**Table of volume per atom and density, crystals that contain iodine**

For 16 crystals that contain iodine, the volume per atom and density were calculated with PET-OMAD-S in UPET. The values are given below. The mean atomic mass is not a calculated result. It follows from the formula.

<table>
<tr><th>crystal</th><th>volume per atom (Å³)</th><th>mean atomic mass (u)</th><th>density (g/cm³)</th></tr>
<tr><td>Cs2SnI6 (Fm-3m)</td><td>42.6</td><td>127.3</td><td>5.0</td></tr>
<tr><td>CsAg2I3 (Cmcm)</td><td>38.8</td><td>121.6</td><td>5.2</td></tr>
<tr><td>YTi2S4I (P4/mmm)</td><td>24.7</td><td>55.0</td><td>3.7</td></tr>
<tr><td>Cu4ICl3 (P-43m)</td><td>20.3</td><td>60.9</td><td>5.0</td></tr>
<tr><td>CsBaI2Cl (Pmmm)</td><td>48.6</td><td>111.9</td><td>3.8</td></tr>
<tr><td>Hf2Si2PI (P4mm)</td><td>19.6</td><td>95.2</td><td>8.1</td></tr>
<tr><td>LuCuIN (P3m1)</td><td>19.3</td><td>94.9</td><td>8.2</td></tr>
<tr><td>NaCuI2 (R-3m)</td><td>26.7</td><td>85.1</td><td>5.3</td></tr>
<tr><td>Cu4I3Br (P-43m)</td><td>25.2</td><td>89.3</td><td>5.9</td></tr>
<tr><td>RbPbI3 (cubic perovskite)</td><td>48.5</td><td>134.7</td><td>4.6</td></tr>
<tr><td>Na4IBr3 (Pm-3m)</td><td>28.0</td><td>57.3</td><td>3.4</td></tr>
<tr><td>CsRbI2 (P4/mmm)</td><td>52.4</td><td>118.0</td><td>3.7</td></tr>
<tr><td>Mg4IBr7 (Cm)</td><td>26.7</td><td>65.3</td><td>4.1</td></tr>
<tr><td>KCdI3 (cubic perovskite)</td><td>40.3</td><td>106.4</td><td>4.4</td></tr>
<tr><td>MgZr2IN3 (P4/mmm)</td><td>15.1</td><td>53.7</td><td>5.9</td></tr>
<tr><td>SrBiIO2 (Cmcm)</td><td>22.5</td><td>91.1</td><td>6.7</td></tr>
</table>

Of all entries, the density is highest for LuCuIN, at 8.2 g/cm³, and lowest for Na4IBr3, at 3.4 g/cm³. As a rule, the density falls as the volume per atom rises in this table. Cs2SnI6 and YTi2S4I run against this. Cs2SnI6 has the larger volume per atom (42.6 Å³ against 24.7 Å³), but its density, 5.0 g/cm³, is higher than the 3.7 g/cm³ of YTi2S4I. Density is the mean atomic mass divided by the volume per atom. For Cs2SnI6 the mean atomic mass is 127.3 u, against 55.0 u for YTi2S4I, which is why Cs2SnI6 is the denser of the two in spite of its larger volume per atom. The tendency is also not followed by RbPbI3 when compared with Na4IBr3. Although a larger volume per atom is recorded for RbPbI3 (48.5 Å³, against 28.0 Å³ for Na4IBr3), its density of 4.6 g/cm³ is higher than that of Na4IBr3, which is 3.4 g/cm³. RbPbI3 is denser than Na4IBr3 even though each atom occupies more volume. The reason is the heavier atoms of RbPbI3, with a mean mass of 134.7 u, compared with 57.3 u for Na4IBr3. Density is mean atomic mass over volume per atom.